## Band gaps of crystals of space group R-3 that contain oxygen

The band gaps listed here for 9 crystals of space group R-3 that contain oxygen are calculated values (mBJ, VASP). Geometries come from an earlier relaxation with PBEsol. The mean atomic mass is not a calculated result but follows from the formula.

```
crystal	mean atomic mass (u)	band gap (eV)
MgCdC2O6	25.7	6.46
Sc3InO6	34.6	5.62
Hf3GeO8	61.3	5.35
Ga2O3	37.5	4.94
NaSbO3	38.5	4.84
LiSbO3	35.3	4.71
KSbO3	41.8	4.66
MgTiO3	24.0	4.62
ScAlBi2O6	58.6	3.55
```

- The largest band gap belongs to MgCdC2O6, at 6.46 eV, and the smallest band gap to ScAlBi2O6, at 3.55 eV.
- A plot of mean atomic mass against band gap for these crystals would show scatter rather than a trend.
- For KSbO3, the band gap is 4.66 eV and the mean atomic mass is 41.8 u. For MgTiO3, they are 4.62 eV and 24.0 u. The band gaps nearly agree, while the mean atomic masses do not.